Films with (100) faces that contain oxygen, electron affinity, ionisation energy and minimum direct gap

This table holds the calculated electron affinity, ionisation energy and minimum direct gap of 11 films with (100) faces that contain oxygen. The calculations were done in VASP at the PBEsol level. The atomic positions and cell shapes were relaxed with PBE first.

```
crystal         crystal structure    film  electron affinity (eV)  ionisation energy (eV)  minimum direct gap (eV)
SiGeO4(100)                  Cmmm   9.2 Å                    5.65                   7.829                     2.18
HfSnO4(100)               P-42_1m   9.7 Å                    5.59                   7.886                     2.30
BaSn2PbO6(100)              I-42m   8.8 Å                    4.82                   5.797                     1.22
Ta2O5(100)                   Cmmm   5.8 Å                    3.93                   6.121                     2.70
Sr2RuMoO6(100)               I4/m  11.2 Å                    3.93                   4.080                     0.18
Mg2Ti3O8(100)                C2/m   9.7 Å                    3.11                   6.155                     3.06
ZrHfO4(100)                 I-4m2   8.0 Å                    2.90                   6.779                     4.23
ScAlO3(100)                  C2/m  12.5 Å                    2.41                   6.492                     4.29
HfO2(100)                P4_2/nmc   9.0 Å                    2.00                   5.111                     3.25
YClO(100)                  P4/nmm   9.8 Å                    1.76                   5.989                     4.56
KClO3(100)                   Pnma   6.9 Å                    0.93                   6.580                     5.65
```

In most cases, the crystal with the larger minimum direct gap has the smaller electron affinity. HfSnO4(100) and Sr2RuMoO6(100) go against this tendency. With a minimum direct gap of 2.30 eV, HfSnO4(100) is above Sr2RuMoO6(100) (0.18 eV), while the electron affinity of HfSnO4(100), 5.59 eV, is larger than that of Sr2RuMoO6(100), 3.93 eV. Looking at the minimum direct gap column, the values range from 0.18 eV for Sr2RuMoO6(100) up to 5.65 eV for KClO3(100).